### Volume per atom, Debye temperature, longitudinal speed of sound and formation energy across a set of crystals of two elements

Using SevenNet-l3i5 in SevenNet, volume per atom, Debye temperature, longitudinal speed of sound and formation energy were calculated for 17 crystals of two elements, and the table gives the results.

```json
[
  {"crystal": "W2Mo5", "structure": "C2/m", "volume per atom (Å³)": 16.01, "elastic Debye temperature (K)": 281, "longitudinal speed of sound (km/s)": 5.32, "formation energy (eV/atom)": -0.035},
  {"crystal": "CoCu", "structure": "Cmmm", "volume per atom (Å³)": 11.35, "elastic Debye temperature (K)": 399, "longitudinal speed of sound (km/s)": 5.67, "formation energy (eV/atom)": 0.113},
  {"crystal": "Ge7Sn3", "structure": "Imm2", "volume per atom (Å³)": 26.95, "elastic Debye temperature (K)": 206, "longitudinal speed of sound (km/s)": 3.84, "formation energy (eV/atom)": 0.018},
  {"crystal": "CoRh", "structure": "Fd-3m", "volume per atom (Å³)": 12.56, "elastic Debye temperature (K)": 397, "longitudinal speed of sound (km/s)": 5.08, "formation energy (eV/atom)": 0.114},
  {"crystal": "Al2O3", "structure": "R-3c", "volume per atom (Å³)": 8.75, "elastic Debye temperature (K)": 970, "longitudinal speed of sound (km/s)": 10.39, "formation energy (eV/atom)": -3.019},
  {"crystal": "Al5Co", "structure": "I4/mcm", "volume per atom (Å³)": 15.56, "elastic Debye temperature (K)": 420, "longitudinal speed of sound (km/s)": 6.37, "formation energy (eV/atom)": -0.337},
  {"crystal": "Ag2Pd7", "structure": "P-31m", "volume per atom (Å³)": 15.91, "elastic Debye temperature (K)": 270, "longitudinal speed of sound (km/s)": 4.35, "formation energy (eV/atom)": -0.036},
  {"crystal": "NbC", "structure": "rock salt", "volume per atom (Å³)": 11.43, "elastic Debye temperature (K)": 688, "longitudinal speed of sound (km/s)": 8.26, "formation energy (eV/atom)": -0.527},
  {"crystal": "AlMo3", "structure": "Fm-3m", "volume per atom (Å³)": 15.50, "elastic Debye temperature (K)": 275, "longitudinal speed of sound (km/s)": 5.66, "formation energy (eV/atom)": -0.090},
  {"crystal": "AlPt2", "structure": "P6_3/mmc", "volume per atom (Å³)": 15.06, "elastic Debye temperature (K)": 182, "longitudinal speed of sound (km/s)": 3.91, "formation energy (eV/atom)": -0.824},
  {"crystal": "Cr3B2", "structure": "P4/mbm", "volume per atom (Å³)": 9.05, "elastic Debye temperature (K)": 758, "longitudinal speed of sound (km/s)": 8.73, "formation energy (eV/atom)": -0.514},
  {"crystal": "Ir3Si", "structure": "Cu3Au type", "volume per atom (Å³)": 14.02, "elastic Debye temperature (K)": 316, "longitudinal speed of sound (km/s)": 5.11, "formation energy (eV/atom)": -0.207},
  {"crystal": "Mg2Bi", "structure": "I4/mmm", "volume per atom (Å³)": 25.73, "elastic Debye temperature (K)": 145, "longitudinal speed of sound (km/s)": 3.10, "formation energy (eV/atom)": -0.029},
  {"crystal": "RhRu11", "structure": "Pmm2", "volume per atom (Å³)": 13.93, "elastic Debye temperature (K)": 362, "longitudinal speed of sound (km/s)": 5.83, "formation energy (eV/atom)": 0.003},
  {"crystal": "Ba2Si", "structure": "antifluorite", "volume per atom (Å³)": 43.88, "elastic Debye temperature (K)": 142, "longitudinal speed of sound (km/s)": 3.05, "formation energy (eV/atom)": -0.298},
  {"crystal": "Ni2Pd", "structure": "CdI2 type", "volume per atom (Å³)": 12.67, "elastic Debye temperature (K)": 367, "longitudinal speed of sound (km/s)": 5.15, "formation energy (eV/atom)": 0.060},
  {"crystal": "Fe2Ni", "structure": "Cmcm", "volume per atom (Å³)": 11.58, "elastic Debye temperature (K)": 324, "longitudinal speed of sound (km/s)": 5.46, "formation energy (eV/atom)": -0.052}
]
```

Crystals with a higher longitudinal speed of sound mostly have a higher Debye temperature as well, though not without exceptions. Compare AlMo3 with CoRh: AlMo3 has the higher longitudinal speed of sound, 5.66 km/s against 5.08 km/s, and still its Debye temperature (275 K) is lower than that of CoRh (397 K).